Listed below are the distance to the site's neighbours and substitution energy of 14 point defects in crystals that contain tungsten. All values were obtained from calculations with MACE-MPA-0+D3(BJ) in MACE.

```
crystal     crystal structure                                                              defect  mean distance to neighbours (Å)  substitution energy (eV)
W3MoS8                  P-6m2                                          Sb-doped, cell of 36 atoms                             2.77                       2.6
W3MoSe8                 P-6m2                                          Te-doped, cell of 36 atoms                             2.70                       0.8
W3MoTe4Se4               P3m1                                          Br-doped, cell of 36 atoms                             2.66                       0.6
WMoSe3S                  P3m1                                          Br-doped, cell of 24 atoms                             2.63                       0.5
WMo3Se2S6                P3m1                                          Br-doped, cell of 36 atoms                             2.62                       0.6
WMoSe2S2                P-6m2                                          Sb-doped, cell of 24 atoms                             2.59                       4.2
W3MoTe2Se6               P3m1                                          As-doped, cell of 48 atoms                             2.54                      −0.3
WMo3S8                  P-6m2                                          Sb-doped, cell of 48 atoms                             2.52                       4.9
W4SeS7                   P3m1                                          Cl-doped, cell of 48 atoms                             2.49                       0.6
WSeS                    P-6m2                                          Nb-doped, cell of 24 atoms                             2.46                      −0.6
WSnSeS3                  P3m1                                           P-doped, cell of 24 atoms                             2.43                       0.8
WMoS4                     R3m                                           P-doped, cell of 24 atoms                             2.40                       1.5
W2Mo2Se3S5                 Cm                                          Cr-doped, cell of 24 atoms                             2.35                       1.3
W2SeS3                   P3m1  Fe-doped, +1% biaxial strain in the (0001) plane, cell of 24 atoms                             2.33                       2.1
```

Sb-doped WMo3S8 is found to have the highest substitution energy in the table (4.9 eV), while Nb-doped WSeS has the lowest (−0.6 eV). No consistent connection is found between the distance to the site's neighbours and the substitution energy of the crystals listed. The 11 crystals that contain selenium have a mean substitution energy of 1.0 eV, the others one of 3.0 eV.

Only neutral defects were considered, and the pure elements were taken as the source and sink of the exchanged atoms.